### Point defects in crystals that contain tin: gap between filled and empty levels and defect formation energy

Each row is one of 12 point defects in crystals that contain tin. The gap between filled and empty levels and defect formation energy come from calculations with PBE. The program was CP2K 2026.2.

```
crystal    crystal structure                                                       defect  gap between filled and empty levels (eV)  defect formation energy (eV)
HfZn2SnO6                 R3                            Cu interstitial, cell of 41 atoms                                       0.0                           3.9
Si2Sn                   C2/m  Sn-on-Si antisite (next to 3 Si and 1 Sn), cell of 36 atoms                                       0.4                           0.4
Si10GeSn                  Cm                  Si vacancy (site 7 of 10), cell of 23 atoms                                       0.0                           1.7
Si7Sn5                  P3m1                   Sn vacancy (site 5 of 5), cell of 35 atoms                                       0.0                           2.9
Si3Ge4Sn               P-4m2                            Si interstitial, cell of 33 atoms                                       0.0                           3.6
Si5Sn3                 P-43m  Sn-on-Si antisite (next to 1 Si and 3 Sn), cell of 32 atoms                                       0.3                           0.4
Pd3Sn             Cu3Au type                            Sn interstitial, cell of 33 atoms                                       0.0                           6.8
Si3SnC4                P-43m                            Sn interstitial, cell of 33 atoms                                       0.0                          10.0
SiGeSn2                  R3m                          Sn-on-Si antisite, cell of 28 atoms                                       0.0                          -0.2
Si4SnC5                I-4m2                                 Sn vacancy, cell of 49 atoms                                       0.7                           2.8
ZnSn2O3                    –   O vacancy (next to 1 Sn and 3 Zn), sheet, cell of 35 atoms                                       1.8                           3.2
Rb2SnO2           P2_12_12_1                    O vacancy (4-fold site), cell of 39 atoms                                       1.1                           3.5
```

Sorting by defect formation energy does not sort by gap between filled and empty levels. In this set they seem unrelated. Of all the crystals here, the Sn interstitial in Si3SnC4 has the highest defect formation energy: 10.0 eV. At the other end sits the Sn-on-Si antisite in SiGeSn2, with -0.2 eV.